Crystals that contain indium compared by minimum direct gaps

We calculate the minimum direct gaps of 11 crystals that contain indium with HSE06 in VASP 6.6.1 and collect the values in the table below. Before these calculations, PBEsol relaxes the crystal structures. The mean atomic mass is not a result of the calculations but follows from the formula.

| crystal | minimum direct gap (eV) | mean atomic mass (u) |
|---|---|---|
| ScAlIn2O6 (R3) | 4.67 | 39.8 |
| ScInO3 (R3m) | 3.84 | 41.6 |
| Sc3Ga2InN6 (P3m1) | 2.38 | 39.4 |
| Al2GaInN4 (P3m1) | 2.35 | 36.8 |
| ScGa2InN4 (P3m1) | 2.27 | 44.4 |
| ScAlInN3 (I4mm) | 2.15 | 38.1 |
| ScIn5N6 (Cm) | 1.47 | 58.6 |
| AlIn5N6 (P-4m2) | 0.98 | 57.1 |
| AlIn2Sb2P (Imm2) | 0.88 | 88.5 |
| In2BAs2P (I-4m2) | 0.69 | 70.2 |
| In8Sb7As (Fmm2) | 0.37 | 115.4 |

ScAlIn2O6 has the largest minimum direct gap in the table, 4.67 eV, and In8Sb7As the smallest, 0.37 eV. Crystals with a higher mean atomic mass mostly have a smaller minimum direct gap. ScAlIn2O6 and Al2GaInN4 go against this tendency: ScAlIn2O6 has the higher mean atomic mass (39.8 u against 36.8 u), yet its minimum direct gap is larger (4.67 eV against 2.35 eV). ScInO3 and ScAlInN3 form one more exception. ScInO3 has the higher mean atomic mass, 41.6 u against 38.1 u, but the minimum direct gap of ScInO3, at 3.84 eV, is larger than the 2.15 eV we find for ScAlInN3. The mean minimum direct gap is 2.80 eV for the 6 crystals that contain scandium and 1.05 eV for all others.